Listed below are 9 crystals of space group P3m1 together with their mean nearest-neighbour distance, maximum zone-centre phonon frequency without LO shift, minimum optical phonon frequency and density. Each value comes from a calculation with PBEsol in VASP 6.6.1.

```
crystal    mean nearest-neighbour distance (Å)  max. phonon at Γ, no LO shift (cm⁻¹)  min. optical phonon at Γ (cm⁻¹)  density (g/cm³)
BaSrCdAs2                               2.9800                                   163                               53              5.4
CdHg2Te3                                2.8167                                   147                               19              7.2
GeSnSeS                                 2.6479                                   255                               52              5.3
BeSnPbSe3                               2.6005                                   452                               18              6.4
Mg6TeS5                                 2.4687                                   401                               28              2.5
TaSi2B                                  2.2844                                   501                              230              7.6
Hf2TiC2N                                2.2181                                   673                              118             10.9
MgGeBiN                                 2.1492                                   622                               84              6.2
SrCdSnH2                                2.0434                                  1294                               91              5.8
```

The mean nearest-neighbour distance ranges from 2.0434 Å for SrCdSnH2 to 2.9800 Å for BaSrCdAs2. In most cases, a higher maximum zone-centre phonon frequency without LO shift goes together with a smaller mean nearest-neighbour distance. Comparing BaSrCdAs2 with CdHg2Te3 shows an exception. The maximum zone-centre phonon frequency without LO shift of BaSrCdAs2 is higher (163 cm⁻¹ against 147 cm⁻¹), while its mean nearest-neighbour distance is larger (2.9800 Å against 2.8167 Å).